This entry gives the calculated densities of states near the Fermi level for 7 crystals of two elements, obtained with PBE in FLEUR MaX-R8.1. The mean atomic mass does not come from the calculations. It follows from the formula.

| crystal | DOS within 0.2 eV of the Fermi level (states/eV per atom) | mean atomic mass (u) |
|---|---|---|
| Mg3Au (P6_3/mmc) | 0.31 | 67.5 |
| Hf3N2 (R3m) | 0.59 | 112.7 |
| CdAg2 (Immm) | 0.30 | 109.4 |
| Li3Pb (Fm-3m) | 0.33 | 57.0 |
| LuNi2 (cubic Laves) | 0.68 | 97.5 |
| Fe5Pt3 (Cmmm) | 0.89 | 108.1 |
| GaNi (CsCl type) | 0.45 | 64.2 |

No clear pattern connects the densities of states near the Fermi level in this table with the mean atomic masses. No crystal here exceeds Fe5Pt3 in density of states near the Fermi level (0.89 states/eV per atom), and none falls below CdAg2 (0.30 states/eV per atom).